Calculations with r2SCAN, performed in the unnamed code, provide the Poisson's ratio and Debye temperature of the 10 crystals of space group P-6m2 shown below. No calculation is involved in the mean atomic mass, which is obtained from the formula of each crystal.

\begin{tabular}{lrrr}
\hline
crystal & Poisson's ratio & mean atomic mass (u) & elastic Debye temperature (K) \\
\hline
InAg2Au & 0.390 & 132 & 171 \\
W2SiC & 0.248 & 102 & 520 \\
RbSn2AsBr2 & 0.323 & 93 & 167 \\
HfMoN2 & 0.303 & 76 & 517 \\
TaNbC2 & 0.323 & 74 & 488 \\
Nb2AsP & 0.241 & 73 & 509 \\
TaNb2CN2 & 0.238 & 68 & 659 \\
TiCo6Mo & 0.276 & 62 & 576 \\
HfNbV2N4 & 0.251 & 54 & 698 \\
VMo3N4 & 0.262 & 49 & 768 \\
\hline
\end{tabular}

There is a general tendency for the Debye temperature to be lower when the mean atomic mass is higher. Compared with TaNbC2, W2SiC has a higher mean atomic mass (102 u versus 74 u) but a higher Debye temperature (520 K versus 488 K), contrary to the general pattern.